Worked example: lattice parameter a, density of states near the Fermi level and lattice parameter b of crystals of space group Imma that contain lead

Here 6 crystals of space group Imma that contain lead are set out with their lattice parameter a, density of states near the Fermi level and lattice parameter b. None of these figures is measured: each was computed with LDA in VASP.

```
crystal  a (Å)  DOS within 0.2 eV of the Fermi level (states/eV per atom)  b (Å)
AlPtPb    5.60                                                        0.3  6.091
InPtPb    5.71                                                        0.3  6.614
MgPtPb    5.57                                                        0.3  6.115
CdPtPb    5.61                                                        0.4  6.225
HgPtPb    5.59                                                        0.4  6.459
AgPtPb    5.53                                                        0.6  5.628
```

Looking down the lattice parameter a column, the values run from 5.53 Å for AgPtPb up to 5.71 Å for InPtPb. As a general tendency, where the lattice parameter a is larger, the lattice parameter b is larger too. This does not hold for every pair. Although the lattice parameter a of AlPtPb (5.60 Å) is larger than that of MgPtPb (5.57 Å), the lattice parameter b of AlPtPb is smaller: 6.091 Å against 6.115 Å.